Minimum direct gaps of crystals of three elements

Listed are 11 crystals of three elements with their minimum direct gaps, as calculated with revPBE+D3(BJ) in CP2K. The calculations use structures relaxed earlier with PBE. The column for mean atomic mass reflects the formula alone, not the calculations.

| crystal | structure | mean atomic mass (u) | minimum direct gap (eV) |
|---|---|---|---|
| Al2GaF9 | P-3m1 | 25 | 6.13 |
| CaCdF4 | P4/mmm | 38 | 4.38 |
| AlGaO3 | Cm | 29 | 3.14 |
| SnSiO4 | I4_1/amd | 35 | 1.80 |
| CsRbI8 | Pc | 123 | 1.75 |
| Ga3InO6 | Cm | 42 | 1.37 |
| NaBiS2 | Fdd2 | 74 | 1.28 |
| Ga3InP4 | Cm | 56 | 0.95 |
| Ga3InN4 | Cm | 48 | 0.91 |
| ZnCdSe2 | R3m | 84 | 0.74 |
| GaInS3 | R3c | 56 | 0.29 |

The largest minimum direct gap, 6.13 eV, belongs to Al2GaF9, the smallest, 0.29 eV, to GaInS3. The minimum direct gap broadly runs against the mean atomic mass: crystals whose mean atomic mass is higher mostly have a smaller minimum direct gap. The tendency does not hold for CsRbI8 and Ga3InN4: the mean atomic mass of CsRbI8 is higher (123 u against 48 u), while its minimum direct gap is larger (1.75 eV against 0.91 eV). The mean minimum direct gap is 0.88 eV for the 4 crystals that contain indium and 2.75 eV for the remainder.